The table lists minimum direct gap and formation energy for 12 crystals of three elements, calculated with vdW-DF-cx in SIESTA.

<table>
<tr><th>crystal</th><th>structure</th><th>minimum direct gap (eV)</th><th>formation energy (eV/atom)</th></tr>
<tr><td>CaTiF6</td><td>Fm-3m</td><td>4.8</td><td>-3.7661</td></tr>
<tr><td>LaAlO3</td><td>R-3c</td><td>3.9</td><td>-3.5565</td></tr>
<tr><td>Ba2I2O</td><td>Ibam</td><td>3.5</td><td>-2.6797</td></tr>
<tr><td>LiGaO2</td><td>Cmmm</td><td>2.7</td><td>-2.0658</td></tr>
<tr><td>KCdCl3</td><td>cubic perovskite</td><td>2.6</td><td>-1.7981</td></tr>
<tr><td>Sc2H3Br3</td><td>R32</td><td>2.1</td><td>-1.3499</td></tr>
<tr><td>HfPN3</td><td>Amm2</td><td>0.7</td><td>-1.0831</td></tr>
<tr><td>Bi2SeO2</td><td>I4/mmm</td><td>1.3</td><td>-1.0820</td></tr>
<tr><td>ScPdAs</td><td>half-Heusler</td><td>0.7</td><td>-1.0475</td></tr>
<tr><td>GeSnTe2</td><td>Cm</td><td>0.4</td><td>-0.2304</td></tr>
<tr><td>Bi3SbTe6</td><td>R3m</td><td>0.2</td><td>-0.2150</td></tr>
<tr><td>Ge2SnTe3</td><td>Immm</td><td>0.2</td><td>-0.1991</td></tr>
</table>

Of all entries, Ge2SnTe3 has the highest formation energy, -0.1991 eV/atom, and CaTiF6 the lowest formation energy, -3.7661 eV/atom. The table shows a tendency for the minimum direct gap to be smaller in crystals whose formation energy is higher. An exception is Bi2SeO2: its formation energy is higher than that of HfPN3 (-1.0820 eV/atom against -1.0831 eV/atom), but its minimum direct gap is larger (1.3 eV against 0.7 eV). Mean formation energy: -0.2148 eV/atom for the 3 crystals that contain tellurium, -2.0476 eV/atom for the rest.